I ran SevenNet-l3i5 calculations in SevenNet on 10 crystals that contain iridium to get their elastic constant C44 and bulk modulus. The table gives the results.

\begin{tabular}{lrr}
\hline
crystal & C44 (GPa) & bulk modulus (GPa) \\
\hline
CoCuRhIr (P3m1) & 35 & 197 \\
VIr3 (Cu3Au type) & 205 & 319 \\
VFeIrGe (F-43m) & 80 & 197 \\
Co2NiIrGe2 (P-4m2) & 11 & 172 \\
Ni4Ir5 (I4/mmm) & 147 & 248 \\
Ta2Al3Ir (P6\_3/mmc) & 54 & 184 \\
Ir6GePb (P-6m2) & 4 & 179 \\
CsLaIrO4 (I4mm) & 7 & 112 \\
SrScIr4 (F-43m) & 64 & 189 \\
TaCo2Ir (P4/mmm) & 89 & 239 \\
\hline
\end{tabular}

There is a tendency for the elastic constant C44 to be higher in crystals whose bulk modulus is higher, but it does not hold for every pair. Compare CoCuRhIr with SrScIr4: the first has the higher bulk modulus (197 GPa against 189 GPa) and still the lower elastic constant C44 (35 GPa against 64 GPa). In this set the elastic constant C44 is lowest for Ir6GePb (4 GPa) and highest for VIr3 (205 GPa).